For 6 point defects in crystals that contain germanium, the substitution energy, distance to the site's neighbours and density of states near the Fermi level were calculated in the unnamed code with r2SCAN+rVV10, and the table collects the results.

| crystal | crystal structure | defect | substitution energy (eV) | mean distance to neighbours (Å) | DOS within 0.4 eV of the Fermi level (states/eV per atom) |
|---|---|---|---|---|---|
| ThGeSe | I4/mmm | Bi-doped, cell of 30 atoms | 0.34 | 3.10 | 0.219 |
| Ge2Sb2Te5 | P-3m1 | Se-doped, cell of 36 atoms | -0.17 | 3.08 | 0.188 |
| SrNi2Ge | P6_3/mmc | Ag-doped, cell of 32 atoms | 0.74 | 2.60 | 0.558 |
| Ni2Ge | P6_3/mmc | Co-doped, cell of 36 atoms | 0.50 | 2.59 | 0.561 |
| Ti4Co7Ge6 | Im-3m | Sn-doped, cell of 34 atoms | 1.20 | 2.50 | 0.740 |
| GeSn6C5 | P3m1 | N-doped, cell of 36 atoms | -0.27 | 2.22 | 0.214 |

- The substitution energy ranged from -0.27 eV for N-doped GeSn6C5 to 1.20 eV for Sn-doped Ti4Co7Ge6.
- Where the substitution energy was higher, the density of states near the Fermi level was usually higher too.
- This did not hold for Se-doped Ge2Sb2Te5 and N-doped GeSn6C5. Se-doped Ge2Sb2Te5 had a higher substitution energy (-0.17 eV, against -0.27 eV for N-doped GeSn6C5), and yet its density of states near the Fermi level was lower: 0.188 states/eV per atom against 0.214 states/eV per atom.

We considered neutral defects only, and their energies refer to the pure elements as the source and sink of atoms.